The density of states near the Fermi level and Fermi velocity below were calculated for 9 crystals that contain lithium with PBEsol, using VASP. Structures were relaxed beforehand with PBE. The mean atomic mass is not a calculated result. It follows from the formula.

```
crystal   structure  DOS within 0.2 eV of the Fermi level (states/eV per atom)  mean Fermi velocity (×10⁵ m/s)  mean atomic mass (u)
LiTlPd2      I4/mmm                                                      0.255                            9.63                 106.0
LiZn2Tl      I4/mmm                                                      0.323                           10.92                  85.5
LiMgHgPd      F-43m                                                      0.359                            9.36                  84.6
LiInCdNi      F-43m                                                      0.384                            8.65                  73.2
LiCu3        I4/mmm                                                      0.311                            8.83                  49.4
Li2Ag           R3m                                                      0.367                            8.74                  40.6
LiMnS2         R-3m                                                      0.448                            3.42                  31.5
LiFeO2          R3m                                                      0.744                            1.43                  23.7
LiMnO2          R3m                                                      0.706                            1.45                  23.5
```

The highest density of states near the Fermi level belongs to LiFeO2 (0.744 states/eV per atom), the lowest to LiTlPd2 (0.255 states/eV per atom). As Fermi velocity rises, density of states near the Fermi level mostly falls. Against this tendency, the Fermi velocity of LiZn2Tl exceeds that of LiTlPd2 (10.92 ×10⁵ m/s against 9.63 ×10⁵ m/s), while its density of states near the Fermi level is higher: 0.323 states/eV per atom against 0.255 states/eV per atom.